# Density and volume per atom for a set of crystals of two elements

Here we consider 8 crystals of two elements and report their density and volume per atom, which were calculated at the RPBE+D4 level with GPAW 26.7.0. Note that the mean atomic mass is determined by the composition, not by the calculations.

| crystal | structure | mean atomic mass (u) | density (g/cm³) | volume per atom (Å³) |
|---|---|---|---|---|
| CsI | CsCl type | 129.91 | 4.2 | 51.8 |
| SnS2 | CdI2 type | 60.94 | 4.6 | 21.8 |
| TiSe2 | CdI2 type | 68.60 | 5.6 | 20.4 |
| KF | rock salt | 29.05 | 2.4 | 20.4 |
| PtSe2 | CdI2 type | 117.67 | 10.2 | 19.2 |
| FeGe | P6/mmm | 64.24 | 7.6 | 14.1 |
| WC | rock salt | 97.93 | 15.9 | 10.2 |
| NbB2 | P6/mmm | 38.18 | 7.1 | 8.9 |

In terms of volume per atom, the table spans from NbB2, at 8.9 Å³, up to CsI, at 51.8 Å³. On the whole, the volume per atom is smaller where the density is higher, although the trend is not strict. Among the departures from this tendency is PtSe2. Its density of 10.2 g/cm³ exceeds the 7.1 g/cm³ of NbB2, whereas its volume per atom (19.2 Å³) is larger than the 8.9 Å³ found for NbB2. Although PtSe2 has the larger volume per atom, it is the denser of the two because its atoms are heavier on average, 117.67 u against 38.18 u for NbB2. Since density is the mean atomic mass divided by the volume per atom, this difference in mass accounts for the result.